Calculated substitution energy and maximum atomic spin moment across indium-doped crystals

The table below lists the substitution energy and maximum atomic spin moment of 8 indium-doped crystals, all calculated with r2SCAN in VASP.

| crystal | crystal structure | defect | substitution energy (eV) | max. spin moment of an atom (μB) |
|---|---|---|---|---|
| Sr2HfSnO6 | I4/m | In-doped, cell of 40 atoms | 2.7 | 0.097 |
| MgTe | wurtzite | In-doped, cell of 36 atoms | 2.1 | 0.227 |
| MgCN2 | R-3m | In-doped, cell of 64 atoms | 4.5 | 0.359 |
| ZrHf3O8 | P-42m | In-doped, cell of 48 atoms | 8.3 | 0.035 |
| WSnO5 | C2 | In-doped, cell of 28 atoms | 1.8 | 0.727 |
| Cr2HgS4 | spinel | In-doped, cell of 28 atoms | −0.7 | 3.121 |
| SnSiO4 | P-42_1m | In-doped, cell of 24 atoms | 1.9 | 0.156 |
| ZnGeO3 | Pnma | In-doped, cell of 40 atoms | 2.5 | 0.083 |

Crystals with a higher substitution energy tend to have a smaller maximum atomic spin moment, though there are exceptions. Counterexample: In-doped MgCN2, substitution energy 4.5 eV, maximum atomic spin moment 0.359 μB, against In-doped SnSiO4, substitution energy 1.9 eV, maximum atomic spin moment 0.156 μB. The substitution energy is higher for In-doped MgCN2, the maximum atomic spin moment larger. At the top end of the substitution energy range sits In-doped ZrHf3O8 with 8.3 eV, and at the bottom end sits In-doped Cr2HgS4 with −0.7 eV.